The table lists the formation energy and band gap of 15 crystals of 5 elements, calculated with PBEsol in the unnamed code. Values of the mean atomic mass were not calculated but follow from the composition stated in the formula.

```
crystal                  formation energy (eV/atom)  mean atomic mass (u)  band gap (eV)
ScAlInBP4 (Cm)                              -0.3237                 40.18            0.0
BaSr4Ta2Nb2O15 (P3m1)                       -3.0672                 53.15            3.1
ZrHfGa2P4F2 (Imm2)                          -0.9853                 57.11            0.0
TiNbAl5Cu2Rh5 (P4mm)                        -0.7346                 65.52            0.0
Sr2CaMgCu4As4 (C2/m)                        -0.6908                 66.12            0.0
AlGa2InSbAs3 (Pm)                           -0.2332                 78.47            0.2
ZrHf2SnPb4O12 (Amm2)                        -2.2811                 79.39            2.2
ZrHf4Ti2IrSi8 (Pm)                          -0.7867                 82.36            0.0
Al5Ga6InSb9As3 (Cm)                         -0.1602                 82.86            0.2
Ga3In3Sb2As2P2 (Pmn2_1)                     -0.1638                 84.08            0.0
AlGaIn2SbAs3 (Pm)                           -0.1923                 84.11            0.0
Ga3InSb2AsP (Cm)                            -0.1698                 84.18            0.0
Mn2Fe2CoNiPt2 (Pm)                           0.0936                 91.17            0.0
AlGa3In2Sb5As (Cm)                          -0.0956                 95.79            0.0
Mg2Cd2HgTe2Se3 (P1)                         -0.6336                 96.61            0.9
```

A higher formation energy tends to accompany a higher mean atomic mass, though not in every case. Although ScAlInBP4 has a higher formation energy than ZrHf2SnPb4O12 (-0.3237 eV/atom and -2.2811 eV/atom), its mean atomic mass of 40.18 u is lower than the 79.39 u of ZrHf2SnPb4O12. The highest and lowest values of the formation energy are those of Mn2Fe2CoNiPt2 (0.0936 eV/atom) and BaSr4Ta2Nb2O15 (-3.0672 eV/atom).